Computed values of density and volume per atom for crystals that contain copper

This table holds calculated density and volume per atom for 8 crystals that contain copper. I ran the calculations in GPAW 26.7.0 at the PBEsol+D3 level. I did not calculate the mean atomic mass. It follows directly from the formula of each crystal.

| crystal | structure | mean atomic mass (u) | density (g/cm³) | volume per atom (Å³) |
|---|---|---|---|---|
| CuCl2 | P4/mmm | 45 | 3.1 | 23.97 |
| Al2Cu | P4/mmm | 39 | 4.2 | 15.54 |
| Al2Cu | I4/mmm | 39 | 4.3 | 15.30 |
| Al3Cu | P4/mmm | 36 | 4.2 | 14.37 |
| Al3Cu2 | P-3m1 | 42 | 4.9 | 14.17 |
| Al2Cu | I4/mcm | 39 | 4.7 | 13.98 |
| Cu3Pd | Cu3Au type | 74 | 10.4 | 11.89 |
| CuO | Cccm | 40 | 6.2 | 10.64 |

No crystal here has a volume per atom above that of CuCl2 (23.97 Å³) or below that of CuO (10.64 Å³). As a rule, the volume per atom falls as the density rises in this table, though not in every case. I note Al2Cu (I4/mmm) and Al3Cu as one departure from the rule. The density of Al2Cu (I4/mmm) (4.3 g/cm³) is higher than that of Al3Cu (4.2 g/cm³), and still its volume per atom, 15.30 Å³, is larger than 14.37 Å³.